The table below lists the formation energy, elastic constant C11 and Young's modulus of 11 crystals that contain cobalt, all calculated with PET-OMat-S in UPET.

| crystal | formation energy (eV/atom) | C11 (GPa) | Young's modulus (GPa) |
|---|---|---|---|
| MnFeCo (P3m1) | 0.070 | 395.3 | 302.4 |
| FeCoPt2 (R-3m) | -0.085 | 328.7 | 234.8 |
| Mn2Al3Co (P4/mmm) | -0.394 | 307.2 | 228.4 |
| CoRuAs (P4/nmm) | -0.071 | 284.3 | 206.9 |
| Co5Ni2Pt3 (P3m1) | 0.055 | 371.9 | 177.1 |
| TiCoNiSi2 (I-4m2) | -0.615 | 216.4 | 177.0 |
| CoNi4Pd5 (P-6m2) | 0.084 | 262.4 | 156.9 |
| TiCo2Mo (Heusler) | -0.083 | 191.7 | 108.6 |
| CoCuAg2 (R3m) | 0.241 | 188.1 | 98.4 |
| Li4ZnIn2Co (R3m) | -0.157 | 92.3 | 64.1 |
| CoNiPCl (P3m1) | -0.154 | 67.8 | 46.2 |

As a rule, though not always, a crystal with a higher Young's modulus also has a higher elastic constant C11. The trend does not hold for Mn2Al3Co and Co5Ni2Pt3. With 228.4 GPa, Mn2Al3Co has the higher Young's modulus (against 177.1 GPa for Co5Ni2Pt3), but its elastic constant C11 is lower: 307.2 GPa against 371.9 GPa. In Young's modulus, Co5Ni2Pt3 and TiCoNiSi2 hardly differ (177.1 GPa against 177.0 GPa). In elastic constant C11, however, they are well apart, at 371.9 GPa and 216.4 GPa. The highest Young's modulus in the table belongs to MnFeCo (302.4 GPa), the lowest to CoNiPCl (46.2 GPa).